**Summary of volume per atom, formation energy and density in crystals that contain nitrogen**

Using UPET 0.3.1 with PET-OMAD-S, we computed volume per atom, formation energy and density for 12 crystals that contain nitrogen. The values follow. Only the mean atomic mass is not a calculated quantity, as it is set by the formula.

| crystal | mean atomic mass (u) | volume per atom (Å³) | formation energy (eV/atom) | density (g/cm³) |
|---|---|---|---|---|
| ZrHf2TiN4 (P2/m) | 69 | 11.016 | -1.9278 | 10.403 |
| Hf4CN3 (Cmmm) | 96 | 11.578 | -1.7611 | 13.768 |
| HfTiTaN3 (P-3m1) | 75 | 10.396 | -1.6644 | 11.961 |
| ZrTi4Nb3N8 (R3m) | 42 | 10.063 | -1.6636 | 6.946 |
| TiTa3N4 (P-6m2) | 81 | 10.374 | -1.3237 | 12.940 |
| Y2ScAl2In3N8 (Cmm2) | 46 | 11.933 | -0.8463 | 6.377 |
| Mg4ZrN4 (P-43m) | 27 | 13.162 | -0.8235 | 3.427 |
| Cs2Zr2Au2PN3 (Fmm2) | 92 | 26.121 | -0.5461 | 5.818 |
| WMoN2 (P-3m1) | 77 | 9.884 | -0.5119 | 12.927 |
| GaBPN (P3m1) | 31 | 11.688 | -0.4804 | 4.458 |
| GaIn2BN4 (P3m1) | 46 | 12.061 | -0.0410 | 6.302 |
| In4AsN3 (Cm) | 72 | 18.257 | 0.1183 | 6.551 |

A higher density mostly goes with a smaller volume per atom. One case against the tendency is Hf4CN3 versus ZrTi4Nb3N8: density 13.768 g/cm³ against 6.946 g/cm³, but volume per atom 11.578 Å³ against 10.063 Å³, so the volume per atom of Hf4CN3 is larger. Hf4CN3 has the larger volume per atom, yet it is denser than ZrTi4Nb3N8. This is because its atoms are heavier on average (96 u against 42 u). In4AsN3 is another exception: its density is higher than that of GaBPN (6.551 g/cm³ against 4.458 g/cm³), yet its volume per atom is larger (18.257 Å³ against 11.688 Å³). Heavier atoms on average, 72 u against 31 u, make In4AsN3 denser than GaBPN, even though each atom of In4AsN3 takes up more room. The largest volume per atom belongs to Cs2Zr2Au2PN3 (26.121 Å³), the smallest to WMoN2 (9.884 Å³).